PBE calculations in VASP give the bulk modulus, band gap and shear modulus of the 8 crystals of four elements listed here.

```
crystal             bulk modulus (GPa)  band gap (eV)  shear modulus (GPa)
RbKHfCl6 (F-43m)                 10.81           4.14                    5
Al6Sb3AsP2 (P31m)                60.01           0.24                   34
Y3BePS4 (P-43m)                  75.05           1.73                   34
Ga2InAs2P (P3m1)                 58.79           0.00                   35
Al2BAs2P (Imm2)                  85.60           0.56                   54
LaLuGa2O6 (P4/mmm)              180.85           3.15                   89
TaAlPb2O6 (P4/mmm)              174.60           1.56                  102
HfTaNbC3 (I4mm)                 287.77           0.00                  205
```

The highest shear modulus in the table belongs to HfTaNbC3, 205 GPa, the lowest to RbKHfCl6, 5 GPa. The bulk modulus mostly rises with the shear modulus: a higher shear modulus tends to mean a higher bulk modulus. Ga2InAs2P and Y3BePS4 run against this: Ga2InAs2P has the higher shear modulus (35 GPa against 34 GPa), yet its bulk modulus is lower (58.79 GPa against 75.05 GPa). Averaged over the 4 crystals that contain phosphorus, the shear modulus is 39 GPa, against 100 GPa for the others.